For 7 crystals that contain copper, density, mean nearest-neighbour distance and formation energy were calculated with PET-OMat-S in UPET and are tabulated below.

```
crystal            density (g/cm³)  mean nearest-neighbour distance (Å)  formation energy (eV/atom)
CuW (Pmma)                  14.557                               2.6454                       0.345
CrCuAsBr (R3m)               5.431                               2.4120                      -0.024
Ni2CuPt (P3m1)              12.424                               2.5123                       0.024
CuAg2Sn (Heusler)            9.144                               2.8632                       0.105
TiCuRu2 (P4/mmm)             9.511                               2.6127                      -0.180
Cu2SnS3 (Cc)                 4.629                               2.3315                      -0.339
Al6Cu2Rh (C2/m)              4.368                               2.5140                      -0.270
```

CuW has the highest formation energy (0.345 eV/atom), Cu2SnS3 the lowest (-0.339 eV/atom). Crystals with a higher density mostly have a higher formation energy as well. Counter to this, the formation energy of Ni2CuPt (0.024 eV/atom) is lower than that of CuAg2Sn (0.105 eV/atom), although Ni2CuPt has the higher density (12.424 g/cm³ against 9.144 g/cm³).